### Crystals that contain calcium: calculated elastic constant C13 and mean nearest-neighbour distance

We collect here the elastic constant C13 and mean nearest-neighbour distance of 13 crystals that contain calcium. Each value was computed with MACE-MPA-0 using MACE.

```
crystal    structure  C13 (GPa)  mean nearest-neighbour distance (Å)
CaLi2SiO4     P3_121       49.8                                 1.82
CaTiAl2O6     P4/mmm       98.9                                 1.96
CaHfMoO6        P312       49.5                                 2.02
Ca2SnPbO6     P4/mmm       76.6                                 2.23
Ca2InAuO4     P4/mmm        5.9                                 2.26
Ba4CaO5         I4/m       38.8                                 2.59
CaSi2Ge2       P-3m1       39.2                                 2.60
CaZrP2          R-3m       45.9                                 2.73
CaAlCuSb2       P3m1       26.6                                 2.75
Ca4As2Se       P-6m2       18.0                                 2.82
CaMg4Ta        P-6m2       21.6                                 2.90
Sr2CaSe3       P-3m1       28.5                                 3.08
Ca4SnAs         I4mm       21.8                                 3.13
```

Across the table, the mean nearest-neighbour distance is largest for Ca4SnAs and smallest for CaLi2SiO4. The two values are 3.13 Å and 1.82 Å. Crystals with a higher elastic constant C13 tend to have a smaller mean nearest-neighbour distance. One exception concerns Sr2CaSe3 and Ca2InAuO4. Of the two, Sr2CaSe3 has the higher elastic constant C13, at 28.5 GPa compared with 5.9 GPa. Its mean nearest-neighbour distance of 3.08 Å is nevertheless larger than the 2.26 Å found for Ca2InAuO4.